### Films with (11-20) faces: ionisation energy, minimum direct gap and electron affinity

For 7 films with (11-20) faces, the following table gives the ionisation energy, minimum direct gap and electron affinity as calculated with LAK in VASP. Before these calculations, all structures were relaxed with LDA.

| crystal | crystal structure | film | ionisation energy (eV) | minimum direct gap (eV) | electron affinity (eV) |
|---|---|---|---|---|---|
| CaZrO3(11-20) | P3m1 | 7.1 Å | 4.8 | 4.0 | 0.9 |
| NaCNO(11-20) | R3m | 5.2 Å | 6.2 | 4.9 | 1.3 |
| Zn2TeSe(11-20) | P3m1 | 8.2 Å | 5.7 | 2.7 | 3.0 |
| Li3Sb(11-20) | P6_3/mmc | 11.4 Å | 4.3 | 1.2 | 3.2 |
| Zn3Cd2Se2S3(11-20) | R3m | 3.9 Å | 6.2 | 2.9 | 3.3 |
| CdPbTeSe(11-20) | R3m | 8.5 Å | 4.9 | 1.6 | 3.6 |
| AlBAs2(11-20) | R3m | 16.4 Å | 4.8 | 1.0 | 4.3 |

As a rule of thumb, the electron affinity tends to be smaller where the minimum direct gap is larger. There are exceptions. Not every crystal fits, though. NaCNO(11-20) has a larger minimum direct gap than CaZrO3(11-20) (4.9 eV against 4.0 eV), yet a larger electron affinity (1.3 eV against 0.9 eV). Of all the crystals in the table, NaCNO(11-20) has the largest minimum direct gap at 4.9 eV, while AlBAs2(11-20) has the smallest minimum direct gap at 1.0 eV.